Elastic constant C33, Poisson's ratio and elastic constant C44 of crystals of space group P3m1

We calculated the elastic constant C33, Poisson's ratio and elastic constant C44 of 10 crystals of space group P3m1. The method was EAM, and the runs were done in LAMMPS.

| crystal | C33 (GPa) | Poisson's ratio | C44 (GPa) |
|---|---|---|---|
| TiCuAg2 | 182.66 | 0.36 | 29.5 |
| CoCu3Pt2 | 233.93 | 0.37 | 40.8 |
| CoNi2Pd | 245.40 | 0.34 | 45.2 |
| CoNi4Cu2Pt | 245.54 | 0.33 | 47.6 |
| Fe2Co5Pd3 | 284.93 | 0.36 | 51.5 |
| Fe2Co5Ni3 | 301.55 | 0.34 | 53.1 |
| Co10NiAg | 303.98 | 0.35 | 54.3 |
| TiTaMo | 309.60 | 0.32 | 55.2 |
| Co5Ni2Cu | 304.92 | 0.32 | 58.3 |
| Fe2Co5Pt3 | 301.96 | 0.37 | 59.8 |

The elastic constant C33 and the elastic constant C44 tend to move together. A higher elastic constant C33 usually comes with a higher elastic constant C44. There can be exceptions. TiTaMo and Fe2Co5Pt3 break the pattern. The elastic constant C33 of TiTaMo is higher: 309.60 GPa against 301.96 GPa. But its elastic constant C44 is lower: 55.2 GPa against 59.8 GPa. Now split the table. 4 crystals contain copper. Their mean elastic constant C33 is 241.76 GPa. The others average 291.24 GPa.